Calculated values only: band gap, electron affinity and ionisation energy of 9 films with (110) faces, obtained with VASP at the LAK level. Geometries come from an earlier relaxation with PBEsol.

```
crystal        crystal structure                   film  band gap (eV)  electron affinity (eV)  ionisation energy (eV)
KH(110)                rock salt                  4.0 Å          3.026                     0.7                     3.8
Si4PN3O2(110)                  –  9 Å, P at the surface          2.439                     3.6                     6.1
YSc4N5(110)                 I4/m                  5.1 Å          1.710                     2.5                     4.2
SiGe(110)            zinc blende       17.7 Å, H-capped          1.399                     3.3                     4.7
TiSiO4(110)                 Imm2                  9.7 Å          0.999                     5.4                     6.4
SnS(110)               rock salt                 12.2 Å          0.906                     3.5                     4.4
TiC(110)             zinc blende                 14.9 Å          0.473                     3.3                     3.8
PbSnS2(110)               P4/mmm                  8.8 Å          0.441                     3.2                     3.6
NbN(110)                  I4_1md                  7.1 Å          0.167                     2.6                     2.8
```

At 5.4 eV, the electron affinity of TiSiO4(110) is the largest in the set, while KH(110) sits at the bottom with 0.7 eV. In general, electron affinity and ionisation energy go up together here, with a few departures. PbSnS2(110) and YSc4N5(110) go against this: PbSnS2(110) has the larger electron affinity (3.2 eV against 2.5 eV), yet its ionisation energy is lower, 3.6 eV against 4.2 eV. Mean electron affinity: 4.1 eV for the 3 crystals that contain silicon, 2.6 eV for all others.